# Point defects in crystals that contain bismuth, calculated maximum atomic spin moment, distance to the site's neighbours and maximum gap near the Fermi level

This table holds calculated maximum atomic spin moment, distance to the site's neighbours and maximum gap near the Fermi level for 6 point defects in crystals that contain bismuth. The method was PBE, and the program was GPAW 26.7.0.

| crystal | crystal structure | defect | max. spin moment of an atom (μB) | mean distance to neighbours (Å) | max. gap near the Fermi level (eV) |
|---|---|---|---|---|---|
| NaBiCl2F2 | P4mm | S-doped, cell of 24 atoms | 0.4 | 3.1177 | 1.9 |
| BiTeI | – | 25% Si, sheet | 0.2 | 3.0358 | 0.4 |
| BiSbTe2Se | – | P-doped, sheet, cell of 20 atoms | 0.1 | 3.0158 | 0.5 |
| GeBi2Te4 | – | Sb-doped, sheet, cell of 28 atoms | 0.1 | 3.0123 | 0.9 |
| MnBi2Te4 | – | Ge-doped, sheet, cell of 28 atoms | 4.1 | 2.9976 | 0.7 |
| Al3BiO6 | R3 | Ge-doped, cell of 40 atoms | 0.2 | 2.2024 | 1.6 |

The maximum gap near the Fermi level and the distance to the site's neighbours show no clear relation in this table. The distance to the site's neighbours spans from 2.2024 Å for Ge-doped Al3BiO6 to 3.1177 Å for S-doped NaBiCl2F2.